The table below lists the change in volume per atom and distance to the site's neighbours of 11 point defects in crystals that contain tantalum, all calculated with PET-OMAD-S in UPET.

```
crystal     crystal structure                                                                defect  change in volume (%)  mean distance to neighbours (Å)
TiTa4VC4                 C2/m                                                                25% Mo                 −1.87                             2.09
TaNbP2                     Cm                                                              16.7% Mo                 −0.85                             2.49
Ti2TaSi3C6               P3m1                                                               4.17% N                 −0.43                             1.98
TaNb3C3                   R3m  Mo-doped, +1.5% biaxial strain in the (0001) plane, cell of 28 atoms                 −0.40                             2.13
TaAl3                  I4/mmm                                                               3.7% Zn                 −0.16                             2.80
TaZnB4                   Pmmm                                            Ga-doped, cell of 24 atoms                  0.23                             2.43
ZrTa2C3                 P-3m1                                            Sc-doped, cell of 24 atoms                  0.57                             2.27
TaMoSi3Ge                P4mm                                                              8.33% Zn                  0.58                             2.66
TaSiGe                 P3_212                                                              16.7% Al                  0.85                             2.75
Ta2NbAl9                 Fmmm                                            Hf-doped, cell of 36 atoms                  0.97                             2.84
Ta3NbC4                  Cmmm                                            Cl-doped, cell of 32 atoms                  3.13                             2.50
```

The change in volume per atom spans from −1.87 % for TiTa4VC4 with 25% Mo to 3.13 % for Cl-doped Ta3NbC4. The distance to the site's neighbours and the change in volume per atom mostly rise together here.

The tendency does not hold everywhere. Compare TaAl3 with 3.7% Zn and Cl-doped Ta3NbC4: the distance to the site's neighbours is 2.80 Å for TaAl3 with 3.7% Zn and 2.50 Å for Cl-doped Ta3NbC4, while the change in volume per atom is −0.16 % for TaAl3 with 3.7% Zn and 3.13 % for Cl-doped Ta3NbC4, so the change in volume per atom of TaAl3 with 3.7% Zn is smaller. TaNbP2 with 16.7% Mo and Mo-doped TaNb3C3 are another exception: TaNbP2 with 16.7% Mo has the larger distance to the site's neighbours (2.49 Å against 2.13 Å), yet its change in volume per atom is smaller, at −0.85 % compared with −0.40 %. A similar distance to the site's neighbours does not mean a similar change in volume per atom: TaNbP2 with 16.7% Mo has 2.49 Å and Cl-doped Ta3NbC4 has 2.50 Å, but their changes in volume per atom are −0.85 % and 3.13 %.